Table of maximum atomic spin moment, density, mean nearest-neighbour distance and formation energy: crystals of space group I4mm

This page collects calculated values of maximum atomic spin moment, density, mean nearest-neighbour distance and formation energy for 10 crystals of space group I4mm. All calculations were carried out in VASP with PBEsol.

```
crystal        max. spin moment of an atom (μB)  density (g/cm³)  mean nearest-neighbour distance (Å)  formation energy (eV/atom)
SrCrInO4                                    2.5             6.19                               2.0206                       -2.01
ZrHfCrN3                                    2.5             9.28                               2.1111                       -1.48
HfRuPb2O6                                   1.4            10.11                               2.1130                       -1.85
CaCo2AsP                                    0.5             5.96                               2.3833                       -0.80
CaMn2AsP                                    1.6             5.44                               2.4202                       -0.70
Fe8PbSbAs2                                  2.5             8.99                               2.4514                        0.10
MnFe2CoNi6Pd6                               3.4            10.21                               2.5071                       -0.03
Al6Co2Pt2RhRu                               0.4             9.37                               2.5268                       -0.83
LiGdAl3                                     6.8             4.30                               2.6060                       -0.28
EuPdGe3                                     6.5             8.10                               2.6080                       -0.66
```

The mean nearest-neighbour distances range from 2.0206 Å for SrCrInO4 to 2.6080 Å for EuPdGe3. Crystals with a higher formation energy tend to have a larger mean nearest-neighbour distance as well, although the trend is not without exceptions. Fe8PbSbAs2 and EuPdGe3 run counter to this tendency. Fe8PbSbAs2 has the higher formation energy of the two, 0.10 eV/atom against -0.66 eV/atom, but a smaller mean nearest-neighbour distance, 2.4514 Å against 2.6080 Å.